# Densities of states near the Fermi level for a set of crystals of space group P3m1

For 16 crystals of space group P3m1, the densities of states near the Fermi level were computed with r2SCAN, using GPAW. The results are given in the table. All structures used here were first relaxed with PBE. Unlike the other columns, the mean atomic mass follows from the chemical formula and needs no calculation.

<table>
<tr><th>crystal</th><th>DOS within 0.2 eV of the Fermi level (states/eV per atom)</th><th>mean atomic mass (u)</th></tr>
<tr><td>SiGe2Sn3</td><td>0.12</td><td>88.25</td></tr>
<tr><td>Ge5C3</td><td>0.25</td><td>49.90</td></tr>
<tr><td>GeSnPb2</td><td>0.18</td><td>151.44</td></tr>
<tr><td>Si5C</td><td>0.06</td><td>25.41</td></tr>
<tr><td>AlIn2BiP2</td><td>0.18</td><td>87.92</td></tr>
<tr><td>GaCu</td><td>0.31</td><td>66.63</td></tr>
<tr><td>AlFeAsN</td><td>0.48</td><td>42.94</td></tr>
<tr><td>AlGa3Sb3As</td><td>0.03</td><td>84.54</td></tr>
<tr><td>Ge2Sn</td><td>0.05</td><td>87.99</td></tr>
<tr><td>NiPtGe</td><td>0.45</td><td>108.80</td></tr>
<tr><td>Zr2GeSn</td><td>0.66</td><td>93.45</td></tr>
<tr><td>Si6GePb</td><td>0.13</td><td>56.04</td></tr>
<tr><td>AlCu</td><td>0.30</td><td>45.26</td></tr>
<tr><td>NaNiCuS2</td><td>0.57</td><td>41.87</td></tr>
<tr><td>AuGe2SbTe5</td><td>0.63</td><td>122.44</td></tr>
<tr><td>AlGa3Sb3P</td><td>0.04</td><td>79.05</td></tr>
</table>

Knowing the density of states near the Fermi level of a crystal in this table tells you little about its mean atomic mass. The mean density of states near the Fermi level is 0.10 states/eV per atom for the 3 crystals that contain silicon and 0.32 states/eV per atom for all others.